Table of maximum zone-centre phonon frequency without LO shift and heat capacity at 300 K for crystals that contain boron

The table lists the maximum zone-centre phonon frequency without LO shift and heat capacity at 300 K of 18 crystals that contain boron. All values were calculated with PBEsol in VASP 6.6.1.

```json
[
  {"crystal": "BN", "structure": "zinc blende", "max. phonon at Γ, no LO shift (cm⁻¹)": 1047.3, "isobaric heat capacity at 300 K (J/(K·mol of atoms))": 8},
  {"crystal": "BN", "structure": "wurtzite", "max. phonon at Γ, no LO shift (cm⁻¹)": 1116.5, "isobaric heat capacity at 300 K (J/(K·mol of atoms))": 8},
  {"crystal": "YB2C2", "structure": "P4/mbm", "max. phonon at Γ, no LO shift (cm⁻¹)": 1356.1, "isobaric heat capacity at 300 K (J/(K·mol of atoms))": 14},
  {"crystal": "InB2N3", "structure": "P3m1", "max. phonon at Γ, no LO shift (cm⁻¹)": 1209.6, "isobaric heat capacity at 300 K (J/(K·mol of atoms))": 15},
  {"crystal": "MgB2", "structure": "P6/mmm", "max. phonon at Γ, no LO shift (cm⁻¹)": 691.7, "isobaric heat capacity at 300 K (J/(K·mol of atoms))": 16},
  {"crystal": "AlBAsN", "structure": "R3m", "max. phonon at Γ, no LO shift (cm⁻¹)": 862.7, "isobaric heat capacity at 300 K (J/(K·mol of atoms))": 17},
  {"crystal": "AlB3P4", "structure": "P-43m", "max. phonon at Γ, no LO shift (cm⁻¹)": 698.0, "isobaric heat capacity at 300 K (J/(K·mol of atoms))": 17},
  {"crystal": "CrB", "structure": "Cmcm", "max. phonon at Γ, no LO shift (cm⁻¹)": 841.4, "isobaric heat capacity at 300 K (J/(K·mol of atoms))": 17},
  {"crystal": "CoB", "structure": "Pnma", "max. phonon at Γ, no LO shift (cm⁻¹)": 725.0, "isobaric heat capacity at 300 K (J/(K·mol of atoms))": 18},
  {"crystal": "NiB", "structure": "Cmcm", "max. phonon at Γ, no LO shift (cm⁻¹)": 790.7, "isobaric heat capacity at 300 K (J/(K·mol of atoms))": 19},
  {"crystal": "AlB2As3", "structure": "I-4m2", "max. phonon at Γ, no LO shift (cm⁻¹)": 648.3, "isobaric heat capacity at 300 K (J/(K·mol of atoms))": 19},
  {"crystal": "FeW2B2", "structure": "Immm", "max. phonon at Γ, no LO shift (cm⁻¹)": 663.8, "isobaric heat capacity at 300 K (J/(K·mol of atoms))": 20},
  {"crystal": "AlGaBP3", "structure": "P3m1", "max. phonon at Γ, no LO shift (cm⁻¹)": 704.5, "isobaric heat capacity at 300 K (J/(K·mol of atoms))": 20},
  {"crystal": "LuBS3", "structure": "R-3c", "max. phonon at Γ, no LO shift (cm⁻¹)": 832.6, "isobaric heat capacity at 300 K (J/(K·mol of atoms))": 21},
  {"crystal": "GaBAs2", "structure": "R3m", "max. phonon at Γ, no LO shift (cm⁻¹)": 638.6, "isobaric heat capacity at 300 K (J/(K·mol of atoms))": 21},
  {"crystal": "LuBSe3", "structure": "R-3c", "max. phonon at Γ, no LO shift (cm⁻¹)": 727.0, "isobaric heat capacity at 300 K (J/(K·mol of atoms))": 22},
  {"crystal": "In2BSb2P", "structure": "I-4m2", "max. phonon at Γ, no LO shift (cm⁻¹)": 488.1, "isobaric heat capacity at 300 K (J/(K·mol of atoms))": 23},
  {"crystal": "Mg3PbB", "structure": "Pm-3m", "max. phonon at Γ, no LO shift (cm⁻¹)": 534.7, "isobaric heat capacity at 300 K (J/(K·mol of atoms))": 23}
]
```

Of all the crystals, YB2C2 has the highest maximum zone-centre phonon frequency without LO shift. It is 1356.1 cm⁻¹. At the other end stands In2BSb2P, with 488.1 cm⁻¹. As a rule, the heat capacity at 300 K is lower in the crystals whose maximum zone-centre phonon frequency without LO shift is higher. The rule is not strict. LuBS3 has a higher maximum zone-centre phonon frequency without LO shift than MgB2 (832.6 cm⁻¹ against 691.7 cm⁻¹). Yet its heat capacity at 300 K is higher: 21 J/(K·mol of atoms) against 16 J/(K·mol of atoms). Likewise, LuBSe3 does not follow the trend when set beside AlB2As3. It has a higher maximum zone-centre phonon frequency without LO shift (727.0 cm⁻¹ against 648.3 cm⁻¹). Yet its heat capacity at 300 K is higher (22 J/(K·mol of atoms) against 19 J/(K·mol of atoms)). Take the 4 crystals that contain nitrogen. Their maximum zone-centre phonon frequency without LO shift is 1059.0 cm⁻¹ on average. The remaining crystals average 738.6 cm⁻¹.